The table below gives the band gaps of 11 crystals of space group Pm that contain oxygen, calculated with r2SCAN in GPAW. The mean atomic mass comes straight from the formula. It is not an output of the calculations.

```
crystal,mean atomic mass (u),band gap (eV)
Nb2BiSbO10,48.3,0.0
TiWO5,44.5,1.7
ZrSi2GeO8,29.0,2.1
K2NaTaNb2O9,40.8,2.5
Ba2SrTi3O9,43.3,2.5
ZrTiSnPb3O9,68.2,3.0
Ti3SiO8,25.0,3.1
HfTi3O8,37.5,3.4
ZrTi3O8,30.2,3.4
La3Y3Nb2O14,49.7,3.4
LaLuSc2O6,50.0,3.7
```

For LaLuSc2O6 the band gap is 3.7 eV. No crystal in the table goes above that. For Nb2BiSbO10 it is 0.0 eV, and none goes below. Look at the band gap and mean atomic mass columns side by side. No clear trend appears in this set. Not all of these crystals may be possible to make. Calculations of this kind do not show it, and some exist only on paper.